Mean nearest-neighbour distance and surface energy across films with (001) faces that contain indium

Here we give the mean nearest-neighbour distance and surface energy for 14 films with (001) faces that contain indium. These are calculated values, obtained with PBEsol in GPAW 26.7.0.

```
crystal         crystal structure    film  mean nearest-neighbour distance (Å)  surface energy (J/m²)
NbInO4(001)                  P2/c  10.3 Å                               1.9243                    1.3
Sc4InN5(001)                 I4/m   4.5 Å                               2.1489                    1.2
ScInN2(001)              I4_1/amd   4.5 Å                               2.1893                    1.1
YInN2(001)               I4_1/amd   4.6 Å                               2.2510                    1.1
InN(001)                rock salt   9.3 Å                               2.3017                    0.9
Ca3In2As4(001)               Pnnm   4.3 Å                               2.6898                    0.8
GaInS3(001)                  C2/m  14.0 Å                               2.3543                    0.7
In(001)                    I4/mmm  11.3 Å                               3.2833                    0.5
GaIn2(001)                 I4/mmm   6.3 Å                               3.0538                    0.5
InAs(001)               rock salt   8.5 Å                               2.7869                    0.5
GaInBi2(001)                P-4m2   4.8 Å                               2.9955                    0.3
InBi(001)                  P4/nmm  14.7 Å                               3.0688                    0.3
InS(001)                     Pnnm   3.9 Å                               2.5198                    0.2
InI(001)                     Cmcm  11.7 Å                               3.1891                    0.2
```

If we split the table into crystals that contain nitrogen and those that do not, the 4 in the first group have a mean surface energy of 1.1 J/m² and the rest a mean of 0.5 J/m². Where the surface energy is higher, the mean nearest-neighbour distance is usually smaller. The trend has exceptions. In(001) has a higher surface energy than InS(001) (0.5 J/m² against 0.2 J/m²), yet its mean nearest-neighbour distance, 3.2833 Å, is larger than that of InS(001), 2.5198 Å.